Calculations with PBE in the unnamed plane-wave code give the work function and mean nearest-neighbour distance of the 9 films that contain silicon shown in the table.

```
crystal           crystal structure                    film  work function (eV)  mean nearest-neighbour distance (Å)
NiPdSi2(010)                 P2_1/m                   5.1 Å                 4.6                               2.2891
SrAl2GaSi(11-20)              P-3m1                   8.4 Å                 3.7                               2.6636
ZrVW2Si4(010)                     –  10 Å, V at the surface                 4.2                               2.4844
Ni3W2Si(10-10)             P6_3/mmc                   4.1 Å                 4.5                               2.3609
Si3GeC2(100)                  I-4m2                   4.9 Å                 5.0                               1.9609
VSi2(0001)                   P6_422                   6.4 Å                 4.2                               2.4910
SiGe2Pb(100)                 Pmn2_1                   6.3 Å                 4.1                               2.5063
ZnSiBi2(11-20)                  R3m                   6.8 Å                 4.4                               2.6598
TiSi(010)                      Pnma                   7.3 Å                 3.9                               2.4554
```

The mean nearest-neighbour distance and the work function tend to run in opposite directions: where the mean nearest-neighbour distance is larger, the work function is usually smaller. Compare ZnSiBi2(11-20) and TiSi(010): the mean nearest-neighbour distance is 2.6598 Å for ZnSiBi2(11-20) and 2.4554 Å for TiSi(010), so ZnSiBi2(11-20) has the larger mean nearest-neighbour distance. Its work function, however, is larger: 4.4 eV against 3.9 eV. Of all entries, Si3GeC2(100) has the largest work function (5.0 eV) and SrAl2GaSi(11-20) the smallest (3.7 eV).